**Overview of minimum direct gaps for crystals of space group R3m**

For 15 crystals of space group R3m, the table lists minimum direct gaps. These are calculated values, obtained with HSE06 in VASP. The structures had already been relaxed with PBE+D3(BJ) before any of these calculations. Just to be clear, the mean atomic masses are not computed results but are simply derived from the formulae.

| crystal | mean atomic mass (u) | minimum direct gap (eV) |
|---|---|---|
| Mg2AsCl | 40 | 0.68 |
| TaVMo2O11 | 40 | 2.48 |
| ZnGeN2 | 42 | 0.44 |
| TaNbMo2O11 | 43 | 3.75 |
| Be2PI | 44 | 3.26 |
| TaMo2SbO11 | 45 | 4.46 |
| VSbC2 | 49 | 1.15 |
| Mg2AsBr | 51 | 0.85 |
| CeZrS2O2 | 55 | 2.33 |
| Mg2AsI | 63 | 1.52 |
| GaSe | 74 | 1.54 |
| In2SeS | 85 | 1.23 |
| InSbTeSe2 | 104 | 1.22 |
| LaYGeI2 | 111 | 0.89 |
| InSbTe2Se | 114 | 1.07 |

The minimum direct gap ranges from 0.44 eV for ZnGeN2 up to 4.46 eV for TaMo2SbO11. There is no obvious link between the minimum direct gap and the mean atomic mass here. Going down the group in the series Mg2AsCl 0.68 eV, Mg2AsBr 0.85 eV, Mg2AsI 1.52 eV, the minimum direct gap rises at every step. If you take the 3 crystals that contain molybdenum, their mean minimum direct gap comes to 3.56 eV, against 1.35 eV for the remainder.

Calculations of this kind can't tell us whether all of these crystals can actually be made, and some of them exist only on paper.